I calculated the mean nearest-neighbour distance, formation energy and density of 13 crystals of three elements with optB88-vdW, using SIESTA 5.4.2, and collected the results in the table below.

| crystal | structure | mean nearest-neighbour distance (Å) | formation energy (eV/atom) | density (g/cm³) |
|---|---|---|---|---|
| In3Ag2Sn | C2/m | 3.09 | 0.083 | 7.828 |
| Pb2SeS | R-3m | 3.04 | −0.728 | 7.609 |
| Zr3PC | R3c | 2.37 | −0.877 | 5.835 |
| Y2CoAg | P4/mmm | 2.95 | −0.306 | 6.844 |
| YScO3 | C2/m | 2.14 | −3.892 | 4.827 |
| MnZnO2 | Pmc2_1 | 2.01 | −1.632 | 4.921 |
| PtReSe4 | P2/m | 2.55 | −0.104 | 8.810 |
| CaCu2O3 | Pmmn | 1.95 | −1.623 | 4.825 |
| ZnNi2Re | Pmmm | 2.56 | −0.065 | 12.315 |
| PdPtGe2 | Pmc2_1 | 2.53 | −0.386 | 10.824 |
| PtSnS4 | C2/m | 2.47 | −0.557 | 5.628 |
| Na6ZnSn2 | C2/m | 2.99 | −0.211 | 2.888 |
| Ta3NbW4 | Pmmm | 2.79 | −0.086 | 16.687 |

The mean nearest-neighbour distance ranges from 1.95 Å for CaCu2O3 up to 3.09 Å for In3Ag2Sn. As a rule, the formation energy is higher where the mean nearest-neighbour distance is larger, though not in every case. Pb2SeS has a larger mean nearest-neighbour distance than PtReSe4 (3.04 Å against 2.55 Å), yet its formation energy is lower (−0.728 eV/atom against −0.104 eV/atom).